# Computed phonon-limited resistivity at 300 K, formation energy and c-axis Drude plasma energy for crystals of space group P4/mmm

You'll find 12 crystals of space group P4/mmm listed below together with their phonon-limited resistivity at 300 K, formation energy and c-axis Drude plasma energy, each calculated with r2SCAN using the unnamed plane-wave code.

| crystal | resistivity from phonons at 300 K (μΩ cm) | formation energy (eV/atom) | c-axis Drude plasma energy (eV) |
|---|---|---|---|
| AlNi2Cu | 8.7 | −0.39 | 4.997 |
| TiAlMo2 | 19.0 | −0.13 | 6.427 |
| HfMoSi4 | 18.6 | −0.38 | 3.437 |
| In4CuAu | 7.0 | −0.19 | 7.361 |
| Zr2TiAl | 54.8 | −0.20 | 4.301 |
| TiAl2Ni | 13.3 | −0.59 | 4.605 |
| HfTiN2 | 24.4 | −1.89 | 7.880 |
| TaAl3Ni2 | 13.5 | −0.56 | 4.970 |
| InNiCu2 | 7.9 | −0.02 | 5.814 |
| MgTaPt2 | 9.6 | −0.80 | 6.227 |
| In2Pd | 11.0 | −0.42 | 7.491 |
| WMoSi4 | 13.6 | −0.39 | 2.756 |

I can't see any clear relation between phonon-limited resistivity at 300 K and c-axis Drude plasma energy in this table. Averaged over the 3 crystals that contain indium, the c-axis Drude plasma energy is 6.889 eV. For the others it is 5.067 eV. With a phonon-limited resistivity at 300 K of 13.5 μΩ cm, TaAl3Ni2 is very close to WMoSi4 at 13.6 μΩ cm. Their c-axis Drude plasma energy is another matter, at 4.970 eV and 2.756 eV respectively. Of all the crystals here, HfTiN2 has the highest c-axis Drude plasma energy (7.880 eV) and WMoSi4 the lowest (2.756 eV).